Calculated distance to the site's neighbours, density of states near the Fermi level and change in volume per atom for point defects in crystals that contain silicon

I ran PBEsol calculations in GPAW 26.7.0 for 11 point defects in crystals that contain silicon, and the table collects the resulting distance to the site's neighbours, density of states near the Fermi level and change in volume per atom.

| crystal | crystal structure | defect | mean distance to neighbours (Å) | DOS within 0.4 eV of the Fermi level (states/eV per atom) | change in volume (%) |
|---|---|---|---|---|---|
| Ti4Si3Ge | Pmmm | 6.25% Nb | 2.78 | 0.617 | 0.482 |
| SiGe2Sn | P3m1 | Sb-doped, cell of 36 atoms | 2.73 | 0.166 | 1.350 |
| TaSi2 | P6_222 | 16.7% Hf | 2.72 | 0.276 | 1.562 |
| NaAlSi | P4/nmm | Zn-doped, cell of 24 atoms | 2.56 | 0.238 | 0.192 |
| Si3Sn | Pmma | 25% Ga | 2.55 | 0.085 | -2.514 |
| Ti5Si3C | P6_3/mcm | V-doped, cell of 36 atoms | 2.53 | 0.531 | -0.805 |
| SiGe | Iba2 | 6.25% As | 2.50 | 0.216 | 0.706 |
| CoNiSi2Ge2 | R3m | Pd-doped, cell of 24 atoms | 2.49 | 0.294 | 3.119 |
| Co3NiSi4 | P4/mmm | Fe-doped, cell of 32 atoms | 2.41 | 0.644 | 0.086 |
| Si2GeC | Pmm2 | 12.5% P | 2.32 | 0.211 | -0.834 |
| Si3Ge2SnC2 | P3m1 | Sb-doped, cell of 32 atoms | 2.19 | 0.172 | 0.657 |

For these crystals, knowing the change in volume per atom does not help much in guessing the density of states near the Fermi level. Fe-doped Co3NiSi4 has the highest density of states near the Fermi level, at 0.644 states/eV per atom, while Si3Sn with 25% Ga has the lowest, at 0.085 states/eV per atom. If you take only the 3 crystals that contain tin, their mean density of states near the Fermi level is 0.141 states/eV per atom. For the others it is 0.378 states/eV per atom.